## Band gaps for a set of crystals of space group Imm2 that contain selenium

Using LDA in VASP 6.6.1, we obtained the band gaps of 8 crystals of space group Imm2 that contain selenium. The table shows them. We used structures relaxed with PBEsol. Unlike the other columns, the mean atomic mass needs no calculation. The formula gives it. With LDA, calculated band gaps usually fall below measured values.

```
crystal      mean atomic mass (u)  band gap (eV)
Zn3SeS2                      56.5            1.6
ZnCd3SeS3                    72.2            0.9
Zn3CdHgSe5                   90.4            0.3
Sc2GeTe2Se2                  82.2            0.2
GeBi2Te3Se                  136.1            0.0
Cu2GeSe3                     72.8            0.0
SnPb2SeS2                   112.7            0.0
GeSb2Te3Se                  111.1            0.0
```

For the 3 crystals that contain zinc, the band gap averages 0.9 eV. The remaining crystals average 0.0 eV. A trend links the two properties. When the band gap is larger, the mean atomic mass is usually lower. An exception is Zn3CdHgSe5. Its band gap of 0.3 eV is larger than the 0.0 eV of Cu2GeSe3. Its mean atomic mass of 90.4 u is higher than the 72.8 u of Cu2GeSe3.